Crystals that contain nitrogen: band gap, shear modulus and formation energy

The table lists 9 crystals that contain nitrogen together with their band gap, shear modulus and formation energy, calculated with LDA in Quantum ESPRESSO 7.5.

<table>
<tr><th>crystal</th><th>structure</th><th>band gap (eV)</th><th>shear modulus (GPa)</th><th>formation energy (eV/atom)</th></tr>
<tr><td>ZrHfN2</td><td>P-6m2</td><td>0.00</td><td>176.3</td><td>-2.1541</td></tr>
<tr><td>ScN</td><td>zinc blende</td><td>2.31</td><td>44.7</td><td>-1.9283</td></tr>
<tr><td>YScAl2N4</td><td>P2/m</td><td>0.51</td><td>135.4</td><td>-1.7260</td></tr>
<tr><td>Li5InTeN2</td><td>P4/mmm</td><td>0.52</td><td>26.2</td><td>-0.5465</td></tr>
<tr><td>ScAlIn2N4</td><td>Cmmm</td><td>1.17</td><td>123.8</td><td>-0.8526</td></tr>
<tr><td>LaSc3N</td><td>Pm-3m</td><td>0.00</td><td>32.5</td><td>-0.6653</td></tr>
<tr><td>HfTiN2</td><td>P-6m2</td><td>0.00</td><td>169.1</td><td>-2.0831</td></tr>
<tr><td>YScIn2N4</td><td>P2/m</td><td>1.82</td><td>100.4</td><td>-1.0888</td></tr>
<tr><td>ScN</td><td>rock salt</td><td>0.00</td><td>176.6</td><td>-2.3385</td></tr>
</table>

Crystals with a higher shear modulus tend to have a lower formation energy. Of ScAlIn2N4 and ScN (zinc blende), it is ScAlIn2N4 that has the higher shear modulus (123.8 GPa, against 44.7 GPa for ScN (zinc blende)). Its formation energy, however, is higher: -0.8526 eV/atom against -1.9283 eV/atom. Of all crystals listed, ScN (rock salt) has the highest shear modulus (176.6 GPa) and Li5InTeN2 the lowest (26.2 GPa).